**Crystals of space group P4/mmm that contain nitrogen compared by Debye temperature and elastic constant C13**

The table lists Debye temperature and elastic constant C13 for 7 crystals of space group P4/mmm that contain nitrogen, all calculated with PBEsol in the unnamed code.

| crystal | elastic Debye temperature (K) | C13 (GPa) |
|---|---|---|
| ZrCrN2 | 722.08 | 93.5 |
| Zr2AsN | 470.58 | 57.3 |
| Y2Sc5GaN8 | 746.11 | 115.5 |
| Li5TiAs2N | 543.30 | 22.1 |
| Y2Sc5AlN8 | 795.82 | 110.5 |
| Sc3AlN4 | 935.39 | 122.0 |
| Y2Sc5InN8 | 720.33 | 111.1 |

As a rule, a higher Debye temperature goes with a higher elastic constant C13 in this table. Against the trend, the elastic constant C13 of ZrCrN2 (93.5 GPa) is lower than that of Y2Sc5InN8 (111.1 GPa), even though the Debye temperature of ZrCrN2 is higher, 722.08 K against 720.33 K. Looking at the elastic constant C13 alone, the range runs from 22.1 GPa for Li5TiAs2N to 122.0 GPa for Sc3AlN4. In the series Y2Sc5AlN8 110.5 GPa, Y2Sc5GaN8 115.5 GPa, Y2Sc5InN8 111.1 GPa, one element is replaced by the next one down its group each time, and the elastic constant C13 does not change in one direction throughout.